Below are calculated mean nearest-neighbour distance and density for 10 crystals that contain antimony. The calculations used SevenNet-l3i5 and ran in SevenNet 0.13.0.

```json
[
  {"crystal": "FeOsSb3As", "structure": "Pm", "mean nearest-neighbour distance (Å)": 2.50, "density (g/cm³)": 9.7},
  {"crystal": "HfCoSb", "structure": "half-Heusler", "mean nearest-neighbour distance (Å)": 2.72, "density (g/cm³)": 9.6},
  {"crystal": "CoPdSbAs", "structure": "Pmm2", "mean nearest-neighbour distance (Å)": 2.51, "density (g/cm³)": 8.7},
  {"crystal": "GeSb2Te4", "structure": "I-4m2", "mean nearest-neighbour distance (Å)": 3.02, "density (g/cm³)": 6.0},
  {"crystal": "GeSb2Te2Se2", "structure": "Imm2", "mean nearest-neighbour distance (Å)": 2.77, "density (g/cm³)": 5.8},
  {"crystal": "B2SbAs", "structure": "R3m", "mean nearest-neighbour distance (Å)": 2.13, "density (g/cm³)": 5.7},
  {"crystal": "Ga3In2Sb5", "structure": "R3m", "mean nearest-neighbour distance (Å)": 2.73, "density (g/cm³)": 5.3},
  {"crystal": "In6SbAs3P2", "structure": "P31m", "mean nearest-neighbour distance (Å)": 2.64, "density (g/cm³)": 5.1},
  {"crystal": "AlGa3Sb4", "structure": "I-42m", "mean nearest-neighbour distance (Å)": 2.68, "density (g/cm³)": 5.1},
  {"crystal": "Al6Sb3AsP2", "structure": "Cm", "mean nearest-neighbour distance (Å)": 2.49, "density (g/cm³)": 3.6}
]
```

FeOsSb3As has the highest density in the table, at 9.7 g/cm³. Al6Sb3AsP2 has the lowest, at 3.6 g/cm³. Does the density follow the mean nearest-neighbour distance here? Not in any clear way. By mean nearest-neighbour distance, CoPdSbAs and Al6Sb3AsP2 are almost twins, at 2.51 Å and 2.49 Å. By density they are not. It is 8.7 g/cm³ for CoPdSbAs and 3.6 g/cm³ for Al6Sb3AsP2.